Below are 11 crystals of space group P3m1 that contain carbon. Their volume per atom, formation energy and density of states near the Fermi level were computed at the rev-vdW-DF2 level with CP2K 2026.2.

\begin{tabular}{lrrr}
\hline
crystal & volume per atom (Å³) & formation energy (eV/atom) & DOS within 0.2 eV of the Fermi level (states/eV per atom) \\
\hline
GePb5C4 & 22.36 & 1.30 & 0.21 \\
GeSn5C4 & 19.06 & 0.84 & 0.15 \\
PtSiSnC & 16.75 & 0.23 & 0.33 \\
Si2GeC & 15.60 & 0.34 & 0.15 \\
AlBTeC & 15.51 & 0.48 & 0.28 \\
Si5Ge2C3 & 14.22 & 0.30 & 0.20 \\
Si5GeC4 & 12.67 & -0.04 & 0.19 \\
ZrMoCN & 11.68 & -0.55 & 0.73 \\
HfNbCN & 11.35 & -1.28 & 0.16 \\
HfTaCN & 11.26 & -1.32 & 0.19 \\
HfWCN & 10.85 & -0.89 & 0.34 \\
\hline
\end{tabular}

The formation energy and the volume per atom go roughly hand in hand here. A higher formation energy generally comes with a larger volume per atom. An exception to the trend: AlBTeC has a higher formation energy than PtSiSnC (0.48 eV/atom against 0.23 eV/atom), but a smaller volume per atom (15.51 Å³ against 16.75 Å³). The volume per atom ranges from 10.85 Å³ for HfWCN to 22.36 Å³ for GePb5C4. So GePb5C4 has the largest value, and HfWCN has the smallest.